Calculated here with vdW-DF-cx in VASP 6.6.1: density and lattice parameter a of 6 crystals with the zinc-blende structure, one row per crystal. The mean atomic mass is not a calculated result but follows directly from the formula.

<table>
<tr><th>crystal</th><th>density (g/cm³)</th><th>mean atomic mass (u)</th><th>a (Å)</th></tr>
<tr><td>HgTe</td><td>7.8</td><td>164</td><td>6.55</td></tr>
<tr><td>HgSe</td><td>7.9</td><td>140</td><td>6.18</td></tr>
<tr><td>HgS</td><td>7.5</td><td>116</td><td>5.92</td></tr>
<tr><td>SmS</td><td>4.7</td><td>91</td><td>6.38</td></tr>
<tr><td>BeTe</td><td>5.0</td><td>68</td><td>5.65</td></tr>
<tr><td>GaF</td><td>3.4</td><td>44</td><td>5.58</td></tr>
</table>

Range of lattice parameter a: from 5.58 Å for GaF up to 6.55 Å for HgTe. There is a general tendency for a higher mean atomic mass to come with a larger lattice parameter a. Not every pair follows the tendency. The mean atomic mass of HgSe is higher than that of SmS (140 u versus 91 u), while its lattice parameter a of 6.18 Å is smaller than the 6.38 Å of SmS. For HgS 5.92 Å, HgSe 6.18 Å, HgTe 6.55 Å, where only one element changes down a group, the lattice parameter a rises steadily.